### Formation energy, density and volume per atom of crystals of three elements: calculated values

Calculations were carried out with MACE at the MACE-MPA-0 level for 14 crystals of three elements. The formation energy, density and volume per atom obtained are listed below. The mean atomic mass is not a result of the calculations but follows directly from the chemical formula.

```
crystal   structure  formation energy (eV/atom)  mean atomic mass (u)  density (g/cm³)  volume per atom (Å³)
CoNi2Pd        Cmmm                      0.0712                 70.68             9.59                 12.24
SrLaSn8        Amm2                     -0.3909                117.62             6.82                 28.63
Al4As3P       I-42m                     -0.5228                 45.46             3.33                 22.66
ZrTiGe        P-62m                     -0.7606                 70.57             6.51                 17.99
Ga3AlN4          Cm                     -0.7661                 36.52             5.30                 11.44
Al2PN         P-4m2                     -0.8404                 24.74             2.78                 14.76
Zr3TiSe8      I-42m                     -1.0231                 79.44             5.46                 24.16
TaNb3N4       P-6m2                     -1.1015                 64.46             9.86                 10.85
Mg2SeS           Cm                     -1.3363                 39.91             2.63                 25.24
GeSn3O8         R3m                     -1.4251                 46.40             2.78                 27.66
Ti4CN3         Cmmm                     -1.5877                 30.69             5.29                  9.64
Si3PbO8        Cmmm                     -2.1626                 34.95             6.08                  9.54
MgGeO3         Pnma                     -2.1833                 28.99             5.06                  9.52
Sc3AlO6         R-3                     -3.4976                 25.78             3.85                 11.11
```

A higher formation energy is, in most cases, accompanied by a higher mean atomic mass. A departure from this tendency is seen for Al4As3P and Zr3TiSe8. Although the formation energy of Al4As3P (-0.5228 eV/atom) is higher than that of Zr3TiSe8 (-1.0231 eV/atom), its mean atomic mass is lower, at 45.46 u against 79.44 u. The extremes of the formation energy are given by CoNi2Pd with 0.0712 eV/atom at the upper end and by Sc3AlO6 with -3.4976 eV/atom at the lower end.